## Formation energy and band gap of crystals of space group Fddd

The table below lists formation energy and band gap for 10 crystals of space group Fddd, all calculated with r2SCAN in VASP 6.6.1.

\begin{tabular}{lrr}
\hline
crystal & formation energy (eV/atom) & band gap (eV) \\
\hline
In2Ru & -0.023 & 0.00 \\
Ag2SeO4 & -0.560 & 0.79 \\
Rb2Pd3Se4 & -0.838 & 1.09 \\
K2VAgS4 & -1.126 & 1.55 \\
BiOF & -1.935 & 3.44 \\
K2NbAgS4 & -1.192 & 2.44 \\
VPdPt & -0.467 & 0.00 \\
K2TaAgS4 & -1.211 & 2.77 \\
Co2B & -0.208 & 0.00 \\
Mg2Cu & -0.099 & 0.00 \\
\hline
\end{tabular}

Of all entries, In2Ru shows the highest formation energy, -0.023 eV/atom, and BiOF the lowest, -1.935 eV/atom. In general, a higher formation energy goes with a smaller band gap in this table. The 3 crystals that contain sulfur have a mean formation energy of -1.176 eV/atom, the others one of -0.590 eV/atom. With only one element changing down its group, K2VAgS4 -1.126 eV/atom, K2NbAgS4 -1.192 eV/atom, K2TaAgS4 -1.211 eV/atom, the formation energy falls each time.